### Change in volume per atom and distance to the site's neighbours across point defects in crystals that contain tin

This data set contains 12 point defects in crystals that contain tin. For each, the unnamed code with r2SCAN provides the calculated change in volume per atom and distance to the site's neighbours.

\begin{tabular}{lrrrr}
\hline
crystal & crystal structure & defect & change in volume (\%) & mean distance to neighbours (Å) \\
\hline
Ge2Sn3 & Cm & In-doped, cell of 30 atoms & -0.1 & 3.1443 \\
Ge3SnTe3Se & Pm & In-doped, cell of 32 atoms & -0.8 & 3.1191 \\
SnS & Pnma & Br-doped, cell of 32 atoms & 1.0 & 3.0367 \\
Au5Sn & R32 & Li-doped, cell of 24 atoms & -0.8 & 2.9117 \\
Sn & diamond & 3.12\% Al & -1.1 & 2.6957 \\
ZnSnSb2 & I-42d & Al-doped, cell of 40 atoms & -1.2 & 2.6838 \\
Si4Ge5Sn & R3m & Al-doped, cell of 40 atoms & 0.3 & 2.4469 \\
BaSn3S4 & Pm & Al-doped, cell of 32 atoms & -1.1 & 2.2930 \\
SnO2 & Pbcn & As-doped, cell of 24 atoms & 8.9 & 2.2856 \\
Si3Ge3SnC & Pmm2 & 8.33\% Al & 0.2 & 2.2086 \\
SrSnO3 & Pnma & In-doped, cell of 40 atoms & 1.1 & 2.1353 \\
Cu2ZnSnSe4 & I-42m & B-doped, cell of 32 atoms & -4.7 & 2.1307 \\
\hline
\end{tabular}

The change in volume per atom and the distance to the site's neighbours show no clear relation in this table. In-doped Ge2Sn3 has the largest distance to the site's neighbours in the table, at 3.1443 Å, and B-doped Cu2ZnSnSe4 has the smallest, at 2.1307 Å.